## Density of states near the Fermi level and distance to the site's neighbours in point defects in crystals that contain germanium

This entry lists 19 point defects in crystals that contain germanium together with their density of states near the Fermi level and distance to the site's neighbours, which I obtained from PBE calculations in VASP.

| crystal | crystal structure | defect | DOS within 0.4 eV of the Fermi level (states/eV per atom) | mean distance to neighbours (Å) |
|---|---|---|---|---|
| Si6GeC5 | Cm | N-doped, cell of 24 atoms | 0.1 | 1.99 |
| Si5Ge2SnC4 | P3m1 | N-doped, cell of 36 atoms | 0.2 | 2.04 |
| Si4Ge3C | P-43m | P-doped, cell of 32 atoms | 0.2 | 2.29 |
| MnNiGe | P6_3/mmc | 8.33% Al, −2% biaxial strain in the (0001) plane | 0.7 | 2.32 |
| Si7Ge | R3 | P-doped, cell of 32 atoms | 0.2 | 2.36 |
| CoMoGe | P-62m | Si-doped, cell of 27 atoms | 1.0 | 2.49 |
| Ge3Sn | P6_3mc | 25% Al | 0.2 | 2.54 |
| SiGe3Sn2 | P3m1 | Al-doped, cell of 24 atoms | 0.1 | 2.54 |
| LaPt2SiGe | P4/nmm | 25% Ir | 0.5 | 2.56 |
| Si6GeC | P3m1 | Sb-doped, cell of 32 atoms | 0.1 | 2.57 |
| Si3Ge3Sn4 | Imm2 | 12.5% Al | 0.1 | 2.59 |
| Ni3PtSi2Ge2 | P4mm | 12.5% Al, −1% biaxial strain in the (001) plane | 0.3 | 2.63 |
| W3MoSi6Ge2 | Imm2 | 16.7% Zn | 0.3 | 2.68 |
| WMoSi3Ge | P4mm | Ga-doped, cell of 24 atoms | 0.2 | 2.69 |
| SiGeSn | P3m1 | In-doped, cell of 24 atoms | 0.1 | 2.73 |
| HfTiSi2Ge2 | F222 | 25% W | 0.3 | 2.75 |
| ZrTiSi2Ge2 | P2 | 25% Hf | 0.4 | 2.85 |
| TiSiGe | P2 | 8.33% Sc | 0.4 | 2.94 |
| GeSb2Te4 | R-3m | Bi-doped, cell of 28 atoms | 0.5 | 3.15 |

The largest distance to the site's neighbours here belongs to Bi-doped GeSb2Te4, at 3.15 Å. At the other end is N-doped Si6GeC5, with 1.99 Å. Knowing the distance to the site's neighbours of a crystal in this table tells me little about its density of states near the Fermi level. Averaged over the 4 crystals that contain carbon, the distance to the site's neighbours is 2.22 Å. For the rest it is 2.65 Å. P-doped Si4Ge3C and MnNiGe with 8.33% Al have nearly the same distance to the site's neighbours (2.29 Å and 2.32 Å), but clearly different values of density of states near the Fermi level: 0.2 states/eV per atom and 0.7 states/eV per atom.